# Films with (110) faces compared by work function and density of states near the Fermi level

The table below lists 15 films with (110) faces with their work function and density of states near the Fermi level, all of them calculated with r2SCAN in the unnamed code. The starting point is a set of structures relaxed with PBE, a different method from the one behind these results.

| crystal | crystal structure | film | work function (eV) | DOS within 0.2 eV of the Fermi level (states/eV per atom) |
|---|---|---|---|---|
| FeCoPd2(110) | Pmmm | 8.8 Å | 4.708 | 0.70 |
| TiNb4N5(110) | I4/mmm | 6.6 Å | 2.898 | 0.57 |
| VNi4Mo(110) | C2/m | 4.9 Å | 4.351 | 1.33 |
| TiTaAl8(110) | P2/m | 10.2 Å | 4.218 | 0.62 |
| TiAl(110) | – | 8 Å, Al at the surface | 4.108 | 1.04 |
| NiRu3(110) | Cmc2_1 | 4.5 Å | 4.835 | 1.49 |
| Mn2CoSi(110) | F-43m | 4.0 Å | 4.239 | 0.62 |
| WAs2(110) | C2/m | 12.4 Å | 4.895 | 0.52 |
| ZnPb(110) | CsCl type | 15.5 Å | 4.050 | 0.49 |
| Si2GeSn(110) | P4/mmm | 10.9 Å | 4.559 | 0.39 |
| HfPtBi(110) | I4mm | 7.2 Å | 3.885 | 0.67 |
| HfTiSi2Ge2(110) | F222 | 10.9 Å | 3.995 | 0.44 |
| Ni2Si(110) | antifluorite | 5.6 Å | 4.759 | 0.35 |
| Ta3Mo3N4(110) | P4mm | 4.3 Å | 3.384 | 0.87 |
| TiVSi2Ge2(110) | F222 | 4.2 Å | 4.592 | 0.51 |

NiRu3(110) comes out with the highest density of states near the Fermi level in the table, 1.49 states/eV per atom, while Ni2Si(110) has the lowest, 0.35 states/eV per atom. In this table the work function and the density of states near the Fermi level don't show any clear relation to each other. With work functions of 4.108 eV and 4.050 eV, TiAl(110) and ZnPb(110) are practically level, while their densities of states near the Fermi level, 1.04 states/eV per atom and 0.49 states/eV per atom, differ clearly.